Point defects in crystals that contain zinc: calculated maximum atomic spin moment and gap between filled and empty levels

The table below contains 12 point defects in crystals that contain zinc, together with their maximum atomic spin moment and gap between filled and empty levels as calculated in VASP with HSE06. Before these calculations, the structures were relaxed with PBEsol.

| crystal | crystal structure | defect | max. spin moment of an atom (μB) | gap between filled and empty levels (eV) |
|---|---|---|---|---|
| MgZnO2 | I-42d | Mn-doped, +0.75% biaxial strain in the (001) plane, cell of 32 atoms | 4.5 | 2.4 |
| MgZnCdO3 | Cm | Ni-doped, cell of 36 atoms | 1.7 | 1.6 |
| MgZn3O4 | Pm | 12.5% N | 0.5 | 1.1 |
| ZnO | Imm2 | 12.5% N, −4.5% biaxial strain in the (110) plane | 0.5 | 0.4 |
| Mg2ZnCdO4 | P3m1 | Zn vacancy, cell of 31 atoms | 0.5 | 0.2 |
| ZnCdSnO4 | Imma | Cd-on-Sn antisite, cell of 28 atoms | 0.4 | 0.0 |
| ZnSiO3 | Ibam | 25% In | 0.4 | 0.6 |
| MgZnSe2 | R3m | 12.5% P | 0.3 | 0.0 |
| CdZnS2 | Cmc2_1 | 12.5% Sb, −2% biaxial strain in the (10-10) plane | 0.3 | 0.0 |
| MgZnS2 | P-4m2 | Zn vacancy, +1.5% biaxial strain in the (001) plane, cell of 31 atoms | 0.3 | 0.0 |
| ZnCdSeS | P3m1 | P-doped, cell of 36 atoms | 0.2 | 0.3 |
| ZnSe | wurtzite | 5.56% As | 0.2 | 0.1 |

For the 7 crystals that contain oxygen, the gap between filled and empty levels averages 0.9 eV. The other crystals average 0.1 eV. On the whole, a larger maximum atomic spin moment goes together with a larger gap between filled and empty levels in this table. An exception is found in the Cd-on-Sn antisite in ZnCdSnO4 and P-doped ZnCdSeS: although the maximum atomic spin moment of the Cd-on-Sn antisite in ZnCdSnO4 is larger (0.4 μB against 0.2 μB), its gap between filled and empty levels is smaller than that of P-doped ZnCdSeS (0.0 eV against 0.3 eV).